## Table of elastic constant C12, shear modulus and elastic constant C13 for crystals of space group P6_3mc

Values of elastic constant C12, shear modulus and elastic constant C13 are given for 18 crystals of space group P6_3mc. They were obtained from Stillinger-Weber calculations run in LAMMPS. The mean atomic mass is not a calculated result. It follows from the chemical formula.

```
crystal   C12 (GPa)  mean atomic mass (u)  shear modulus (GPa)  C13 (GPa)
ZnS           65.03                    49                22.20      63.13
Zn2CdS3       56.92                    57                34.36      54.72
Zn2HgS3       66.81                    71                27.04      64.36
ZnSe          45.44                    72                27.04      42.39
CdS           34.49                    72                41.69      30.01
ZnHgS2        67.34                    83                28.12      63.95
Zn3Te2Se      55.28                    88                28.31      45.34
CdHgS2        43.76                    94                32.36      39.90
ZnHg3S4       54.92                    99                21.85      49.99
Zn2CdTe3      38.21                   104                20.60      32.14
ZnHgSe2       47.19                   106                22.50      38.57
Zn3HgTe4      40.50                   113                19.16      35.19
HgS           54.04                   116                24.23      49.02
HgCdSe2       37.03                   118                24.62      33.36
Zn2HgTe3      38.75                   119                18.15      33.67
Hg2SeS        46.79                   128                21.31      42.07
HgCdTe2       31.96                   142                17.09      28.82
Hg3TeSe2      37.33                   148                16.51      34.38
```

Of the crystals listed, Zn2HgS3 has the highest elastic constant C13 (64.36 GPa) and HgCdTe2 the lowest (28.82 GPa). The table shows a broad positive relation between elastic constant C13 and elastic constant C12: a higher elastic constant C13 usually accompanies a higher elastic constant C12.

Counter to this, ZnSe combines a higher elastic constant C13 than ZnHgSe2 (42.39 GPa against 38.57 GPa) with a lower elastic constant C12 (45.44 GPa against 47.19 GPa). For the 9 members that contain sulfur, the mean elastic constant C13 is 50.79 GPa. For all other members it is 35.98 GPa. The elastic constant C13 shows no steady trend down the group: ZnS 63.13 GPa, CdS 30.01 GPa, HgS 49.02 GPa.